# Computed defect formation energy, outward shift of the neighbours and maximum shift of a host atom for point defects in crystals that contain germanium

The table lists defect formation energy, outward shift of the neighbours and maximum shift of a host atom for 12 point defects in crystals that contain germanium, all calculated with PET-MAD-S 1.6 in UPET 0.3.1.

```
crystal    crystal structure                                                                         defect  defect formation energy (eV)  mean outward shift of neighbours (Å)  max. shift of a host atom (Å)
GeSn4C3                  R3m                                            Sn-on-Ge antisite, cell of 32 atoms                          0.70                                   0.1                           0.15
Ge2SiN4                 Imma                                            Ge-on-Si antisite, cell of 28 atoms                          2.60                                   0.1                           0.08
Si3Ge7                   R3m                              Ge-on-Si antisite (site 2 of 3), cell of 30 atoms                         −0.06                                   0.0                           0.05
SiGe5                   Imm2  Ge-on-Si antisite, −0.75% biaxial strain in the (001) plane, cell of 54 atoms                          0.03                                   0.0                           0.04
Ir4SiGe3                  R3                                            Si-on-Ge antisite, cell of 32 atoms                         −0.91                                   0.0                           0.06
WMoSi2Ge2               P4mm                      Si vacancy (next to 5 Ge, 4 Mo and 1 W), cell of 23 atoms                          1.60                                   0.0                           0.21
GeSnSe4                    –                                            Sn vacancy, sheet, cell of 35 atoms                          4.27                                  −0.2                           0.70
Si3Ge2C                I-4m2                              C-on-Si antisite (next to 4 Ge), cell of 30 atoms                          1.27                                  −0.3                           0.27
Si2GeC                   R3m                               C-on-Si antisite (next to 1 C), cell of 28 atoms                          0.24                                  −0.3                           0.33
SiGe                   I-4m2                           Ge vacancy (next to 2 Ge and 2 Si), cell of 29 atoms                          3.32                                  −0.4                           0.45
Ge5Sn3                   R3m                                     Sn vacancy (site 1 of 3), cell of 31 atoms                          2.87                                  −0.4                           0.42
Si3Ge4                   R3m                                     Si vacancy (site 5 of 6), cell of 41 atoms                          2.90                                  −0.5                           1.26
```

The defect formation energy and the maximum shift of a host atom tend to rise together: a crystal whose defect formation energy is higher usually has a larger maximum shift of a host atom. Compare the Ge-on-Si antisite in Ge2SiN4 with the C-on-Si antisite in Si2GeC: the Ge-on-Si antisite in Ge2SiN4 has the higher defect formation energy, 2.60 eV against 0.24 eV, and still its maximum shift of a host atom (0.08 Å) is smaller than that of the C-on-Si antisite in Si2GeC (0.33 Å). Of the crystals in the table, the Si vacancy in Si3Ge4 has the largest maximum shift of a host atom, 1.26 Å, and the Ge-on-Si antisite in SiGe5 the smallest maximum shift of a host atom, 0.04 Å. The defect formation energy hardly separates the Sn vacancy in Ge5Sn3 (2.87 eV) from the Si vacancy in Si3Ge4 (2.90 eV). Their maximum shift of a host atom, however, does: 0.42 Å for the Sn vacancy in Ge5Sn3 and 1.26 Å for the Si vacancy in Si3Ge4.